# Calculated band gaps of crystals of three elements

Below are 12 crystals of three elements with their band gaps, as calculated in the unnamed code with HSE06. We relaxed the structures with PBE first and then ran the calculations on them. The mean atomic mass is not a calculated result. It follows directly from the formula.

| crystal | structure | band gap (eV) | mean atomic mass (u) |
|---|---|---|---|
| InB3O6 | C2 | 4.97 | 24 |
| Ni3SO6 | R3 | 3.02 | 30 |
| GaCuSe2 | I-42d | 1.15 | 73 |
| MgZnTe2 | P3m1 | 2.15 | 86 |
| VSnS4 | Imma | 0.00 | 50 |
| Zn6GeO7 | C2/m | 1.97 | 41 |
| Zr3Te2S | R32 | 0.00 | 93 |
| Sc3GaO6 | R-3 | 6.03 | 30 |
| Al2AsP | P3m1 | 2.41 | 40 |
| Li2SnF6 | P-31m | 7.38 | 27 |
| Zr2TiSe6 | Immm | 0.00 | 78 |
| AlInP2 | R3m | 1.88 | 51 |

On the whole, the band gap and the mean atomic mass move in opposite directions: a larger band gap tends to come with a lower mean atomic mass. MgZnTe2 and VSnS4 go the other way. Although the band gap of MgZnTe2 (2.15 eV) is larger than that of VSnS4 (0.00 eV), the mean atomic mass of MgZnTe2 (86 u) is higher than that of VSnS4 (50 u). Averaged over the 4 crystals that contain oxygen, the band gap is 4.00 eV. For the rest it is 1.87 eV.